# Change in volume per atom and distance to the site's neighbours for point defects in crystals that contain sulfur

This table holds calculated change in volume per atom and distance to the site's neighbours for 7 point defects in crystals that contain sulfur. The calculations used BEEF-vdW as implemented in VASP 6.6.1.

| crystal | crystal structure | defect | change in volume (%) | mean distance to neighbours (Å) |
|---|---|---|---|---|
| Cu2ZnSnS4 | I-4 | Be-doped, cell of 32 atoms | -2.1 | 2.16 |
| ZnCu2GeS4 | I-42m | Si-doped, cell of 40 atoms | -0.8 | 2.17 |
| CdAg2SnSeS3 | Cm | Zn-doped, cell of 32 atoms | -0.5 | 2.44 |
| Cu3SbS4 | I-42m | Bi-doped, cell of 32 atoms | 1.1 | 2.64 |
| ZnS | zinc blende | Si-doped, cell of 32 atoms | 1.2 | 2.43 |
| Co5NiS8 | F-43m | Au-doped, cell of 56 atoms | 1.6 | 2.39 |
| CdS | zinc blende | I-doped, cell of 32 atoms | 3.7 | 3.05 |

A larger change in volume per atom mostly goes with a larger distance to the site's neighbours in this table. Compare Au-doped Co5NiS8 and Zn-doped CdAg2SnSeS3: change in volume per atom 1.6 % against -0.5 %, distance to the site's neighbours 2.39 Å against 2.44 Å. Despite the larger change in volume per atom, Au-doped Co5NiS8 has the smaller distance to the site's neighbours. Be-doped Cu2ZnSnS4 sits at the bottom in distance to the site's neighbours with 2.16 Å. I-doped CdS sits at the top with 3.05 Å. The mean distance to the site's neighbours is 2.25 Å among the 3 crystals that contain zinc and 2.63 Å among the others.